What follows is a table of 10 crystals that contain indium. The minimum direct gaps in it were calculated at the HSE06+D3(BJ) level with VASP. The crystal structures were relaxed beforehand with PBE, not with the method used for these values. Unlike the other columns, the mean atomic mass is simply worked out from the formula.

| crystal | structure | minimum direct gap (eV) | mean atomic mass (u) |
|---|---|---|---|
| Cs2InCuBr6 | Fm-3m | 0.395 | 92.36 |
| AlIn5As6 | P3m1 | 0.426 | 87.55 |
| In3As2P | P3m1 | 0.485 | 87.55 |
| In2BAs2P | I-4m2 | 0.510 | 70.21 |
| AlInSbAs | Pmm2 | 0.665 | 84.62 |
| AlIn3As4 | Pmm2 | 0.683 | 83.89 |
| GaIn2AsP2 | P3m1 | 1.001 | 72.71 |
| InP | zinc blende | 1.222 | 72.90 |
| GaInP2 | P-4m2 | 1.614 | 61.62 |
| InCuO2 | R-3m | 2.469 | 52.59 |

If you sort by minimum direct gap, InCuO2 comes out on top with 2.469 eV and Cs2InCuBr6 at the bottom with 0.395 eV. Looking down the columns, crystals with a larger minimum direct gap usually show a lower mean atomic mass. For AlIn3As4 and In2BAs2P, the minimum direct gap is 0.683 eV and 0.510 eV, and the mean atomic mass is 83.89 u and 70.21 u. Here the crystal with the larger minimum direct gap has the higher mean atomic mass, against the tendency. The 6 crystals that contain arsenic have a mean minimum direct gap of 0.628 eV, and the rest have a mean of 1.425 eV.

Whether every one of these crystals can be made is a separate question that these calculations do not answer. Some exist only on paper.